### Table of maximum zone-centre phonon frequency without LO shift and formation energy: crystals that contain silver

I computed the maximum zone-centre phonon frequency without LO shift and formation energy for 12 crystals that contain silver with PBEsol, using VASP, and collect the results in the following table.

| crystal | structure | max. phonon at Γ, no LO shift (cm⁻¹) | formation energy (eV/atom) |
|---|---|---|---|
| Cs2InAgF6 | Fm-3m | 471.9 | -2.377 |
| CaAg2GeO4 | I-42m | 706.6 | -1.430 |
| Ca3Ag3AsP2 | P-62m | 270.1 | -0.810 |
| In3AgO2 | R-3m | 477.6 | -0.315 |
| Al3NiAg2 | P4/mmm | 341.2 | -0.265 |
| InAg3O2 | Cmce | 508.4 | -0.193 |
| Li2Ag3 | I4/mmm | 356.2 | -0.153 |
| ZnAg6Sn | Pmm2 | 174.1 | -0.029 |
| Ag3Sb | Pmm2 | 155.1 | 0.067 |
| CuAgRu | P3m1 | 233.0 | 0.339 |
| AgW4 | I4/mmm | 215.1 | 0.451 |
| GaAgC | half-Heusler | 153.9 | 1.103 |

- In most cases, the crystal with the higher maximum zone-centre phonon frequency without LO shift has the lower formation energy.
- I note an exception in InAg3O2 and Ca3Ag3AsP2: InAg3O2 has the higher maximum zone-centre phonon frequency without LO shift (508.4 cm⁻¹, against 270.1 cm⁻¹ for Ca3Ag3AsP2), while its formation energy of -0.193 eV/atom is higher than the -0.810 eV/atom of Ca3Ag3AsP2.
- Likewise, CuAgRu has a higher maximum zone-centre phonon frequency without LO shift than ZnAg6Sn (233.0 cm⁻¹ against 174.1 cm⁻¹), but I find its formation energy to be higher: 0.339 eV/atom against -0.029 eV/atom.
- The formation energy is highest for GaAgC, with 1.103 eV/atom, and lowest for Cs2InAgF6, with -2.377 eV/atom.
- The 3 crystals that contain indium have a mean formation energy of -0.962 eV/atom. For the others the mean is -0.081 eV/atom.
- For Cs2InAgF6 the maximum zone-centre phonon frequency without LO shift is 471.9 cm⁻¹, for In3AgO2 it is 477.6 cm⁻¹, nearly the same value. The formation energy, in contrast, is -2.377 eV/atom for Cs2InAgF6 and -0.315 eV/atom for In3AgO2.